## Comparing crystals of space group Amm2 that contain carbon by density, formation energy and mean nearest-neighbour distance

None of the numbers below were measured. The density, formation energy and mean nearest-neighbour distance of these 17 crystals of space group Amm2 that contain carbon were calculated with PBEsol in VASP.

```
crystal      density (g/cm³)  formation energy (eV/atom)  mean nearest-neighbour distance (Å)
TaW2MoC4                13.7                     −0.2313                                 2.20
TaNb2C3                  9.8                     −0.2249                                 2.25
Ge7C                     5.4                      0.3239                                 2.23
Si12GeSnC10              3.8                      0.0071                                 1.94
BaBC7                    3.3                     −0.1518                                 1.62
Si3SnC4                  4.5                      0.0936                                 1.92
GePb4C3                  9.0                      1.3098                                 2.35
LuNiC2                   9.5                     −0.3797                                 1.80
SnH5CN2Cl3               2.4                     −0.5986                                 1.55
Hf4Ti4CN7               10.0                     −1.8457                                 2.15
CsBC7                    2.9                     −0.1313                                 1.64
Au2GeCO                 11.5                      0.3861                                 2.02
RbBC7                    2.4                     −0.1180                                 1.63
Si4GeC3                  3.7                      0.1781                                 1.95
CrW2B2C                 12.5                     −0.0708                                 2.05
MgSnSeC                  4.6                      0.1353                                 2.27
Nb4Cr4CN3                8.0                     −0.7924                                 2.05
```

Among the 4 crystals that contain tin, the mean density is 3.8 g/cm³. The remaining crystals average 7.8 g/cm³. Here density and mean nearest-neighbour distance go hand in hand. Where the density is higher, the mean nearest-neighbour distance is usually larger too.

Compare Au2GeCO with MgSnSeC. Au2GeCO has a higher density, 11.5 g/cm³ against 4.6 g/cm³, and still its mean nearest-neighbour distance, at 2.02 Å, is smaller than that of MgSnSeC, at 2.27 Å. The same thing happens with CrW2B2C and GePb4C3. With 12.5 g/cm³, CrW2B2C has the higher density of the two (GePb4C3 has 9.0 g/cm³), and still its mean nearest-neighbour distance is smaller, at 2.05 Å against 2.35 Å for GePb4C3. Not all of these crystals are necessarily real. Calculations of this kind do not show which ones can be made, and a few exist only on paper.